We computed the densities of states near the Fermi level of 6 crystals that contain phosphorus with TPSS in VASP. The values are listed below. The crystal structures used here had been relaxed beforehand with PBE+D3(BJ). The mean atomic mass is given for reference. It depends only on the formula and was not computed.

<table>
<tr><th>crystal</th><th>mean atomic mass (u)</th><th>DOS within 0.2 eV of the Fermi level (states/eV per atom)</th></tr>
<tr><td>NbPCl (P3m1)</td><td>53.11</td><td>0.737</td></tr>
<tr><td>WPBr (P-6m2)</td><td>98.24</td><td>0.840</td></tr>
<tr><td>WMoP2I2 (P-6m2)</td><td>99.26</td><td>0.689</td></tr>
<tr><td>WPI (P-6m2)</td><td>113.90</td><td>0.572</td></tr>
<tr><td>AuBiPF (P3m1)</td><td>113.98</td><td>0.500</td></tr>
<tr><td>Hg2PBr (R3m)</td><td>128.01</td><td>0.117</td></tr>
</table>

In most cases, a higher density of states near the Fermi level goes together with a lower mean atomic mass. The trend does not hold for WPBr and NbPCl. Although WPBr has the higher density of states near the Fermi level of the two (0.840 states/eV per atom against 0.737 states/eV per atom), its mean atomic mass is higher than that of NbPCl (98.24 u against 53.11 u).